# Crystals of three elements: minimum optical phonon frequency, density, Young's modulus and transverse speed of sound

This table covers 10 crystals of three elements. For each of them it gives the minimum optical phonon frequency, density, Young's modulus and transverse speed of sound. The values come from SevenNet-0 calculations run in SevenNet.

```
crystal      structure  min. optical phonon at Γ (cm⁻¹)  density (g/cm³)  Young's modulus (GPa)  transverse speed of sound (km/s)
WSiC2           Pmc2_1                            89.05              9.0                 194.09                             2.834
MgHgBi    half-Heusler                            74.20              8.3                   9.58                             0.627
Ni3PdGe4            Pm                            64.27              8.3                  77.64                             1.829
Hf2CN4           P-3m1                            91.83              8.2                  90.07                             1.974
V3CdN            Pm-3m                            80.81              7.3                 169.57                             2.913
Ga2InSb3          Imm2                            48.55              5.3                  36.93                             1.609
SnCO4               P2                            30.42              4.8                  68.87                             2.321
MgGeN2          P2_1/c                           116.65              4.1                 157.92                             3.854
MnZnS2             R3m                            71.88              3.6                  55.79                             2.385
Na6BiSb          P-6m2                            33.48              3.1                  16.34                             1.393
```

In most pairs of crystals, the one with the higher transverse speed of sound also has the higher Young's modulus. Compare MgGeN2 with WSiC2. MgGeN2 has the higher transverse speed of sound of the two, 3.854 km/s against 2.834 km/s. Its Young's modulus is still lower, 157.92 GPa against 194.09 GPa. This pair is an exception. A further exception involves MnZnS2 and Ni3PdGe4. The transverse speed of sound is 2.385 km/s for MnZnS2 and 1.829 km/s for Ni3PdGe4. So MnZnS2 has the higher transverse speed of sound. Its Young's modulus of 55.79 GPa is nevertheless lower than the 77.64 GPa of Ni3PdGe4.